### A look at defect formation energy, outward shift of the neighbours and maximum shift of a host atom in point defects in crystals that contain selenium

The table below lists the defect formation energy, outward shift of the neighbours and maximum shift of a host atom of 7 point defects in crystals that contain selenium, all calculated with SevenNet-l3i5+D3(BJ) in SevenNet 0.13.0.

\begin{tabular}{lrrrrr}
\hline
crystal & crystal structure & defect & defect formation energy (eV) & mean outward shift of neighbours (Å) & max. shift of a host atom (Å) \\
\hline
W2Se3S & Pmn2\_1 & S-on-W antisite (next to 6 Se), cell of 24 atoms & 3.068 & 0.04 & 0.43 \\
Mo2Se3S & P3m1 & Se-on-S antisite, cell of 24 atoms & 0.419 & 0.03 & 0.04 \\
AlCuSe2 & I-42d & Al-on-Cu antisite, cell of 32 atoms & 0.481 & 0.03 & 0.15 \\
Sn2SeS3 & P3m1 & Sn vacancy (next to 3 S and 3 Se), cell of 23 atoms & 2.805 & -0.03 & 1.05 \\
ZrSeS & P3m1 & S-on-Se antisite, cell of 27 atoms & -0.420 & -0.03 & 0.03 \\
As2Se3 & C2/m & Se vacancy (site 1 of 3), cell of 29 atoms & 1.101 & -0.19 & 0.50 \\
GaIn3Te2Se2 & P3m1 & Ga-on-Te antisite (next to 3 In), cell of 32 atoms & 1.540 & -0.29 & 0.30 \\
\hline
\end{tabular}

A larger maximum shift of a host atom mostly comes with a higher defect formation energy. Not every crystal fits. The Sn vacancy in Sn2SeS3 has a maximum shift of a host atom of 1.05 Å and the S-on-W antisite in W2Se3S one of 0.43 Å, so the maximum shift of a host atom of the Sn vacancy in Sn2SeS3 is larger. Yet the defect formation energy of the Sn vacancy in Sn2SeS3 is lower: 2.805 eV against 3.068 eV. The S-on-W antisite in W2Se3S has the highest defect formation energy in the table, at 3.068 eV, and the S-on-Se antisite in ZrSeS the lowest, at -0.420 eV. The defects here are neutral, and their energies refer to atoms exchanged with the pure elements.